Calculated Fermi velocity and density of states near the Fermi level of crystals that contain indium

Calculations with r2SCAN, run in the unnamed plane-wave code, provide the Fermi velocity and density of states near the Fermi level of the 11 crystals that contain indium below. The mean atomic mass listed here derives from the formula and needs no calculation.

| crystal | structure | mean atomic mass (u) | mean Fermi velocity (×10⁵ m/s) | DOS within 0.2 eV of the Fermi level (states/eV per atom) |
|---|---|---|---|---|
| In2CuAg | Pmmm | 100.3 | 10.77 | 0.293 |
| InSn | Cmme | 116.8 | 11.03 | 0.441 |
| TmLuIn2 | Heusler | 143.4 | 1.60 | 2.407 |
| TiIn2Ag | P3m1 | 96.3 | 2.87 | 0.683 |
| InCuSn | half-Heusler | 99.0 | 11.64 | 0.344 |
| In2Co | P4/mmm | 96.2 | 5.09 | 0.631 |
| TmInFe2 | Heusler | 98.9 | 1.30 | 2.409 |
| InCu2Ag | F-43m | 87.4 | 13.38 | 0.257 |
| InCu | P4/nmm | 89.2 | 11.69 | 0.368 |
| InAuSe2 | R-3m | 117.4 | 5.57 | 0.424 |
| InAg | C2/m | 111.3 | 12.73 | 0.303 |

The Fermi velocity and the density of states near the Fermi level mostly run in opposite directions: a higher Fermi velocity usually comes with a lower density of states near the Fermi level. Against the trend, the density of states near the Fermi level of InCu is higher than that of In2CuAg, 0.368 states/eV per atom against 0.293 states/eV per atom, although its Fermi velocity is higher, 11.69 ×10⁵ m/s against 10.77 ×10⁵ m/s. The mean density of states near the Fermi level is 0.316 states/eV per atom for the 4 crystals that contain copper and 1.043 states/eV per atom for all other entries.